Summary of mean nearest-neighbour distance and energy above the bulk for sheets that contain indium

This memo collects calculated mean nearest-neighbour distance and energy above the bulk for 11 sheets that contain indium. The calculations were run with LDA in SIESTA.

```
crystal            form  mean nearest-neighbour distance (Å)  energy above the bulk (J/m²)
InSnBiTe4      2 layers                                 3.03                           0.4
In2Te5     single layer                                 2.81                           0.3
InTe       single layer                                 2.78                           0.2
GaIn2Te4       2 layers                                 2.77                           0.3
In4Te2SeS  single layer                                 2.65                           0.2
GaInSe2        2 layers                                 2.55                           0.2
GaIn2Se3   single layer                                 2.51                           0.2
GaIn2S4        2 layers                                 2.44                           0.3
ZnIn2S4        2 layers                                 2.43                           0.7
GaInS2         2 layers                                 2.43                           0.2
In2BrClO2  single layer                                 2.29                           0.2
```

The mean nearest-neighbour distance ranges from 2.29 Å for In2BrClO2 to 3.03 Å for InSnBiTe4. Knowing the energy above the bulk of a crystal in this table says little about its mean nearest-neighbour distance.